Calculated maximum zone-centre phonon frequency without LO shift, shear modulus, minimum optical phonon frequency and longitudinal speed of sound of crystals that contain bismuth

All entries in the table come from PET-OMat-S calculations in UPET 0.3.1 and give the maximum zone-centre phonon frequency without LO shift, shear modulus, minimum optical phonon frequency and longitudinal speed of sound of 19 crystals that contain bismuth.

| crystal | structure | max. phonon at Γ, no LO shift (cm⁻¹) | shear modulus (GPa) | min. optical phonon at Γ (cm⁻¹) | longitudinal speed of sound (km/s) |
|---|---|---|---|---|---|
| Ga2In2Bi3As | Pmm2 | 187.23 | 18 | 20.9 | 3.00 |
| TiFeBi2O6 | R-3 | 643.88 | 42 | 78.8 | 4.45 |
| Be3BiN | Pmmm | 845.33 | 42 | 94.8 | 4.87 |
| LiCeBi | half-Heusler | 330.18 | 22 | 106.8 | 3.23 |
| Ge2BiSb3Te8 | Cm | 155.10 | 9 | 13.8 | 2.54 |
| AlFe2BiO6 | R3 | 630.35 | 66 | 113.8 | 6.13 |
| MgSnBiP | I2_12_12_1 | 322.99 | 17 | 54.4 | 3.44 |
| BaCaMg4Bi4 | P2/m | 235.96 | 20 | 45.2 | 3.24 |
| Pt2Bi3 | P6_3/mmc | 119.40 | 20 | 29.6 | 2.96 |
| Sc2TlBi3 | P-6m2 | 186.16 | 4 | 42.6 | 2.19 |
| TaNb3Bi2As2 | Pmm2 | 241.75 | 63 | 47.1 | 4.59 |
| MnCrBi2 | P-3m1 | 210.51 | 28 | 85.2 | 3.15 |
| BiSb3Te3Se3 | Cm | 182.81 | 14 | 38.4 | 2.44 |
| Bi2Sb2Te3Se3 | Cm | 173.30 | 9 | 33.1 | 2.04 |
| BiO2 | C2/c | 623.81 | 34 | 50.5 | 3.52 |
| AlGa2Bi3 | P6_3mc | 265.78 | 19 | 19.3 | 3.09 |
| AlIn2BiAs2 | Cm | 322.77 | 22 | 36.8 | 3.63 |
| BiAsSe4 | Cm | 218.82 | 10 | 31.5 | 2.66 |
| In2Pd2Bi | P3m1 | 175.68 | 19 | 35.2 | 3.25 |

The shear modulus is usually higher where the longitudinal speed of sound is higher. The trend does not hold for MgSnBiP and Pt2Bi3, among others: MgSnBiP has the higher longitudinal speed of sound of the two (3.44 km/s against 2.96 km/s) but a lower shear modulus (17 GPa against 20 GPa). A further departure occurs for In2Pd2Bi and MnCrBi2: although In2Pd2Bi has a higher longitudinal speed of sound (3.25 km/s versus 3.15 km/s), its shear modulus (19 GPa) is lower than that of MnCrBi2 (28 GPa). The mean longitudinal speed of sound is 4.70 km/s among the 3 crystals that contain oxygen and 3.15 km/s among the rest.